A table of volume per atom, density and minimum direct gap for crystals that contain sulfur

Here we look at 13 crystals that contain sulfur. Their volume per atom, density and minimum direct gap, as listed below, are results of calculations with GFN1-xTB, performed in tblite. The column of mean atomic masses requires no calculation of this kind, since it is determined by the formula alone.

| crystal | volume per atom (Å³) | density (g/cm³) | mean atomic mass (u) | minimum direct gap (eV) |
|---|---|---|---|---|
| W2MoS6 (Cm) | 17.1 | 7.1 | 73 | 1.756 |
| W4SeS7 (R3m) | 17.1 | 8.4 | 87 | 2.078 |
| W3MoS8 (P-6m2) | 17.1 | 7.3 | 75 | 1.075 |
| W3MoS8 (Imm2) | 17.2 | 7.3 | 75 | 1.603 |
| WMo4S10 (Cm) | 17.5 | 5.6 | 59 | 1.520 |
| W3MoSe4S4 (Pm) | 18.0 | 8.4 | 91 | 1.555 |
| HfW3S8 (P-6m2) | 18.1 | 7.5 | 82 | 0.502 |
| ZrHfTi2S8 (Cmm2) | 20.3 | 4.2 | 52 | 0.321 |
| ZrS2 (Pa-3) | 20.8 | 4.1 | 52 | 0.533 |
| ZrS2 (P4_2/nmc) | 21.0 | 4.1 | 52 | 0.728 |
| Zr3HfS8 (I-42m) | 21.0 | 4.7 | 59 | 0.704 |
| ZrS2 (I4_1/amd) | 24.0 | 3.6 | 52 | 0.929 |
| ZrMoS5 (I4mm) | 34.1 | 2.4 | 50 | 0.226 |

Broadly speaking, the volume per atom decreases as the minimum direct gap increases in this set, so that a larger minimum direct gap generally means a smaller volume per atom. The tendency does not hold for every pair. Compare ZrS2 (I4_1/amd) and HfW3S8: ZrS2 (I4_1/amd) has the larger minimum direct gap (0.929 eV against 0.502 eV), while its volume per atom is larger (24.0 Å³ against 18.1 Å³).